**Density and mean nearest-neighbour distance of crystals that contain niobium**

Calculated values of the density and mean nearest-neighbour distance for 11 crystals that contain niobium are summarized below. The calculations used r2SCAN+D3(BJ) as implemented in VASP. The mean atomic mass in the table is not a result of the calculations but follows directly from the formula.

```
crystal            mean atomic mass (u)  density (g/cm³)  mean nearest-neighbour distance (Å)
NbS2Br2 (P-1)                     63.37            4.325                                2.389
TaNbW2S8 (Pmm2)                   74.83            6.659                                2.431
TaNbMo2S8 (P-6m2)                 60.19            5.362                                2.434
NbRe3Se3S5 (P3m1)                 87.40            7.518                                2.446
Nb2W2SeS7 (P3m1)                  71.41            6.256                                2.447
NbS2 (P6_3/mmc)                   52.34            4.553                                2.469
NbW2MoTe3S5 (Pm)                  91.64            7.257                                2.495
NbW3Te4S4 (P3m1)                 106.92            8.201                                2.536
Nb2WMoSe8 (Pmm2)                  91.45            7.152                                2.544
Ti2Nb2Te3Se5 (Pm)                 88.27            6.057                                2.625
YNbTe2Se2 (P-6m2)                 99.16            6.017                                2.818
```

In general, the mean atomic mass is higher where the mean nearest-neighbour distance is larger, with some exceptions. An example that departs from the trend is NbS2. Its mean nearest-neighbour distance of 2.469 Å lies above the 2.431 Å of TaNbW2S8, yet its mean atomic mass is lower: 52.34 u against 74.83 u. A further exception is found for Ti2Nb2Te3Se5 and NbW2MoTe3S5: Ti2Nb2Te3Se5 has the larger mean nearest-neighbour distance (2.625 Å against 2.495 Å), yet its mean atomic mass of 88.27 u is lower than the value of 91.64 u for NbW2MoTe3S5.